Listed here are linear thermal expansion coefficient at 300 K and transverse speed of sound for 9 crystals with the cubic Laves structure. The values were obtained from calculations with PET-OMAD-S in UPET 0.3.1.

| crystal | linear thermal expansion at 300 K (×10⁻⁶/K) | transverse speed of sound (km/s) |
|---|---|---|
| ZrMo2 | 4.56 | 2.112 |
| RbBi2 | 25.75 | 1.262 |
| Cu2Pt | 13.93 | 2.095 |
| YNi2 | 14.53 | 2.601 |
| HfW2 | 4.45 | 2.193 |
| SrPd2 | 12.01 | 2.035 |
| BaPt2 | 12.09 | 1.766 |
| LuNi2 | 12.22 | 2.240 |
| YAl2 | 12.01 | 3.737 |

No consistent tendency links the linear thermal expansion coefficient at 300 K to the transverse speed of sound among the listed crystals. The largest linear thermal expansion coefficient at 300 K in the table is found for RbBi2 (25.75 ×10⁻⁶/K), the smallest for HfW2 (4.45 ×10⁻⁶/K).